Calculated mean nearest-neighbour distance and shear modulus for 7 crystals of space group Pmn2_1 are tabulated here. Method: MACE-MPA-0, program: MACE 0.3.16.

| crystal | mean nearest-neighbour distance (Å) | shear modulus (GPa) |
|---|---|---|
| Li2CdGeO4 | 1.890 | 37 |
| Si2SnC | 2.083 | 38 |
| ZrRuN | 2.123 | 48 |
| ZrNiSi2 | 2.441 | 67 |
| NiRu3SiGe | 2.444 | 76 |
| AlCo2Sb | 2.478 | 53 |
| AgAuPdSn | 2.905 | 17 |

The shear modulus is highest for NiRu3SiGe and lowest for AgAuPdSn, at 76 GPa and 17 GPa. In this set, the shear modulus does not follow the mean nearest-neighbour distance in any clear way. Averaged over the 3 crystals that contain silicon, the shear modulus is 60 GPa, against 39 GPa for the remaining ones.